**The minimum direct gap and electron affinity of films that contain sulfur**

This table gives calculated values of the minimum direct gap and electron affinity for 9 films that contain sulfur, with every calculation done in SIESTA 5.4.2 at the PBE level. These calculations start from crystal structures which had been relaxed with r2SCAN beforehand.

```
crystal         crystal structure    film  minimum direct gap (eV)  electron affinity (eV)
Zn2SeS(11-20)                P3m1   7.8 Å                    2.777                     3.1
NaLuS2(11-20)                R-3m   7.7 Å                    2.528                     2.3
KYS2(11-20)                  R-3m   6.1 Å                    1.712                     2.2
Cd2HgSeS2(010)                 Cm   6.2 Å                    1.606                     4.1
Cs2S3(100)                 Cmc2_1  11.4 Å                    1.542                     2.3
BiS2(001)                    C2/m  13.2 Å                    1.449                     3.8
BaTeS2(100)               P-42_1m  10.8 Å                    1.117                     4.0
InCuSeS(010)                   Cc  11.9 Å                    0.712                     4.2
CuSbS2(100)                  Pnma  12.0 Å                    0.524                     4.8
```

The electron affinity ranges from 2.2 eV for KYS2(11-20), which has the smallest electron affinity, up to 4.8 eV for CuSbS2(100), which has the largest electron affinity. In most cases, the crystals with a larger electron affinity are the ones whose minimum direct gap is smaller, so the two properties tend to change in opposite directions. Not all crystals fit this pattern, as the case of Zn2SeS(11-20) and KYS2(11-20) shows: the electron affinity of Zn2SeS(11-20) is larger (3.1 eV against 2.2 eV), while its minimum direct gap is larger (2.777 eV against 1.712 eV).